Table: minimum direct gap and mean nearest-neighbour distance of crystals that contain titanium

I've put the minimum direct gap and mean nearest-neighbour distance of 17 crystals that contain titanium into the table below. The figures come from LDA calculations run in SIESTA 5.4.2.

```
crystal	minimum direct gap (eV)	mean nearest-neighbour distance (Å)
Zr2TiGeO8 (Cm)	3.5	1.89
ZrTiO4 (Cm)	3.3	1.90
Zr2HfTiO8 (Pm)	3.6	1.92
HfTi3O8 (C222)	2.2	1.92
Zr3TiO8 (I-42m)	3.5	1.97
Zr3TiO8 (Amm2)	2.8	2.01
TiC (zinc blende)	0.3	2.02
HfTiPb2O6 (I4mm)	2.5	2.07
CaTi2PbO6 (P4/mmm)	2.1	2.07
BaTiO3 (P4mm)	2.0	2.09
Sr2TiSnO6 (P4/mmm)	2.3	2.11
KTiCuN2 (P-4m2)	1.4	2.15
TiSnBr6 (Fm-3m)	1.3	2.52
TiNiSn (half-Heusler)	1.2	2.52
HfTiSe4 (Pc)	0.3	2.54
Ti4PdPt3Ge4 (P-43m)	0.9	2.54
SrTiGaIr (F-43m)	0.8	2.81
```

Averaged over the 5 crystals that contain zirconium, the minimum direct gap is 3.3 eV. For the others it is 1.4 eV. In most cases a larger minimum direct gap goes with a smaller mean nearest-neighbour distance, although there are exceptions. Take KTiCuN2 and TiC, which do not fit: the minimum direct gap of KTiCuN2 is larger (1.4 eV, against 0.3 eV for TiC), whilst its mean nearest-neighbour distance is larger (2.15 Å, against 2.02 Å).